# Poisson's ratio and minimum optical phonon frequency of crystals that contain oxygen: calculated values

The table below gives the Poisson's ratio and minimum optical phonon frequency of 12 crystals that contain oxygen, calculated with PBEsol in VASP.

| crystal | structure | Poisson's ratio | min. optical phonon at Γ (cm⁻¹) |
|---|---|---|---|
| ZnCdO2 | P4/mmm | 0.35 | -95.46 |
| ZnTeO4 | P2/c | 0.31 | 113.44 |
| LuYO3 | P3m1 | 0.36 | 122.68 |
| CaGe2PbO6 | Fm-3m | 0.24 | -177.80 |
| Ca2MgO3 | P-3m1 | 0.24 | 163.88 |
| KPH2SeO3 | Cm | 0.25 | 78.32 |
| RuWO5 | Amm2 | 0.32 | 69.58 |
| Ba2YTaO6 | Fm-3m | 0.26 | -101.71 |
| Sr2ZrTiO6 | Fm-3m | 0.26 | -143.44 |
| CdO | P4_2/mnm | 0.43 | 24.50 |
| CaTaNO2 | P4mm | 0.30 | 116.39 |
| MgV2O6 | C2/m | 0.22 | 93.49 |

Of the crystals in the table, Ca2MgO3 has the highest minimum optical phonon frequency, at 163.88 cm⁻¹, and CaGe2PbO6 has the lowest minimum optical phonon frequency, at -177.80 cm⁻¹. There is no evident connection between the minimum optical phonon frequency and the Poisson's ratio among these crystals. The negative numbers among the phonon frequencies are the usual way of reporting imaginary frequencies. Where one appears, the structure cannot be considered stable in this form.